### Calculated Debye temperature, mean nearest-neighbour distance and formation energy for crystals of four elements

For 10 crystals of four elements we calculated the Debye temperature, mean nearest-neighbour distance and formation energy with PBE+D3, using CP2K 2026.2, and the results are collected in the following table.

| crystal | elastic Debye temperature (K) | mean nearest-neighbour distance (Å) | formation energy (eV/atom) |
|---|---|---|---|
| Al2Ga3Sb3N2 (Imm2) | 322 | 2.18 | -0.127 |
| AlBSbAs (R3m) | 411 | 2.25 | 0.031 |
| Ga3In2As4P (R3m) | 291 | 2.48 | -0.306 |
| Al3GaSb2As2 (Pm) | 318 | 2.53 | -0.289 |
| Cd5Hg2TeS6 (R3m) | 175 | 2.57 | -0.513 |
| Al3InSb2As2 (Pmm2) | 291 | 2.58 | -0.259 |
| Cd3TeSeS (P3m1) | 165 | 2.63 | -0.542 |
| Hg3TeSeS (P3m1) | 125 | 2.64 | -0.122 |
| In2Ag4SnSb (Pmm2) | 133 | 2.92 | 0.047 |
| NaLaPI (P4/mmm) | 264 | 3.00 | -1.385 |

On the whole, the mean nearest-neighbour distance goes down as the Debye temperature goes up: where the Debye temperature is higher, the mean nearest-neighbour distance tends to be smaller. The tendency does not hold everywhere. Compare NaLaPI and Cd3TeSeS: the Debye temperature is 264 K for NaLaPI and 165 K for Cd3TeSeS, while the mean nearest-neighbour distance is 3.00 Å for NaLaPI and 2.63 Å for Cd3TeSeS, so the mean nearest-neighbour distance of NaLaPI is larger. If we split the table, the 4 crystals that contain aluminium come to a mean Debye temperature of 336 K, compared with 192 K for the others.